The following table holds the work function and surface energy of 6 films that contain gallium. Each value was obtained from an LDA calculation in VASP 6.6.1.

```
crystal	crystal structure	film	work function (eV)	surface energy (J/m²)
Ga2CoRu(110)	P4/mmm	8.2 Å	5.11	2.01
YTi2Ga4(101)	I4/mmm	12.5 Å	4.67	1.62
GaInTe2(11-20)	R-3m	6.3 Å	4.57	0.49
ZnGaNiBi(11-20)	P3m1	4.1 Å	4.53	0.86
Ga3Ru(100)	P4_2/mnm	9.6 Å	4.47	2.19
LiMg2Ga(110)	Heusler	4.6 Å	3.88	0.73
```

The work function ranges from 3.88 eV for LiMg2Ga(110) to 5.11 eV for Ga2CoRu(110). In these data, the surface energy and the work function appear unrelated.